## Calculated values of density of states near the Fermi level and mean nearest-neighbour distance for crystals of three elements

For 11 crystals of three elements, the density of states near the Fermi level and mean nearest-neighbour distance were calculated with HSE06, using the unnamed code, and are given in the following table.

```
crystal	structure	DOS within 0.2 eV of the Fermi level (states/eV per atom)	mean nearest-neighbour distance (Å)
CdPbS2	P4/mmm	0.072	2.863
InAuPd2	P4/mmm	0.143	2.836
LiInSn	half-Heusler	0.388	2.808
TiNbAl4	Amm2	0.318	2.702
AlWSe4	Cmmm	0.467	2.468
SrPbO3	cubic perovskite	0.062	2.281
Zr4CN2	I4/mmm	0.386	2.258
CoNiSi2	Pmc2_1	0.159	2.241
WMo3N4	P-3m1	0.270	2.142
CoPtO2	R-3m	0.063	1.915
NiCuO2	I4_122	0.381	1.890
```

The mean nearest-neighbour distance ranges from 1.890 Å for NiCuO2 to 2.863 Å for CdPbS2. For the crystals in the table, the density of states near the Fermi level does not follow the mean nearest-neighbour distance in any evident way. A similar mean nearest-neighbour distance does not imply a similar density of states near the Fermi level. For InAuPd2 and LiInSn the mean nearest-neighbour distance is 2.836 Å and 2.808 Å, while the density of states near the Fermi level is 0.143 states/eV per atom and 0.388 states/eV per atom.